Computed defect formation energy and gap between filled and empty levels for point defects in crystals that contain yttrium

The table below collects the defect formation energy and gap between filled and empty levels for 6 point defects in crystals that contain yttrium, computed with PBEsol in SIESTA 5.4.2.

```
crystal    crystal structure                                             defect  defect formation energy (eV)  gap between filled and empty levels (eV)
LaYTa2O8                  P2  La-on-Ta antisite (site 2 of 2), cell of 24 atoms                           4.9                                     0.000
LaY3N4                  Cmmm                   Y interstitial, cell of 33 atoms                           4.8                                     0.000
YSc2InN4               I-4m2                       In vacancy, cell of 31 atoms                           4.6                                     0.000
LaLuY2O6                P3m1   La-on-Y antisite (4-fold site), cell of 30 atoms                           0.6                                     3.720
YScInN3                 Imm2                 Sc-on-Y antisite, cell of 30 atoms                          −0.4                                     1.085
Y2Sc2AlN5               R-3m                 Sc-on-Y antisite, cell of 30 atoms                          −0.7                                     0.118
```

Most of the time, the crystal with the higher defect formation energy is the one with the smaller gap between filled and empty levels. Not every pair fits. With 0.6 eV, the La-on-Y antisite in LaLuY2O6 has a higher defect formation energy than the Sc-on-Y antisite in Y2Sc2AlN5 (−0.7 eV), and still its gap between filled and empty levels of 3.720 eV is larger than that of the Sc-on-Y antisite in Y2Sc2AlN5, 0.118 eV.